**Bulk modulus and Debye temperature of crystals that contain tellurium**

The values of bulk modulus and Debye temperature in this table are calculated, not measured. They come from MACE-MPA-0 runs in MACE for 10 crystals that contain tellurium.

| crystal | structure | bulk modulus (GPa) | elastic Debye temperature (K) |
|---|---|---|---|
| CsRbCa2Y2Te6 | C2/m | 15.83 | 132.45 |
| InTe | Pnnm | 18.93 | 133.11 |
| Hg4Te2SeS | Pmm2 | 38.18 | 143.68 |
| In2TeSe | P4/mmm | 40.11 | 172.14 |
| Sn4Te2SeS5 | Cm | 31.99 | 214.71 |
| La2Te2BrCl | P2_1/c | 55.67 | 222.24 |
| CuGe3TeSe3 | P4/mmm | 60.38 | 270.65 |
| TiRuTe | half-Heusler | 173.09 | 315.98 |
| Zr6FeTeS | P-6 | 122.50 | 328.40 |
| Mg4TeO7 | F-43m | 105.29 | 476.79 |

Sorting by bulk modulus roughly sorts by Debye temperature in the same direction. The match is not exact. TiRuTe has a higher bulk modulus than Mg4TeO7, at 173.09 GPa against 105.29 GPa. Yet its Debye temperature is lower, at 315.98 K against 476.79 K.